The table lists 8 crystals of space group P-3c1 that contain oxygen. For each crystal it gives the lattice parameter c, density and band gap. All values were calculated with PBE in VASP.

```
crystal,c (Å),density (g/cm³),band gap (eV)
Ta2Fe4O9,14.34,7.178,0.0
MgSc2Si2O8,14.60,2.861,4.9
CaAl2Si2O8,14.93,2.686,4.7
Sc2CdSi2O8,15.15,3.381,3.7
CaGa2Si2O8,15.18,3.372,3.8
CaSc2Si2O8,15.47,2.692,4.8
CaIn2Si2O8,15.76,3.795,2.7
BaSc2Si2O8,16.62,3.073,4.5
```

The density mostly falls as the band gap grows. A few crystals may break this pattern. MgSc2Si2O8 and CaAl2Si2O8 go against this tendency. MgSc2Si2O8 has the larger band gap, 4.9 eV against 4.7 eV. Yet its density is higher, 2.861 g/cm³ against 2.686 g/cm³.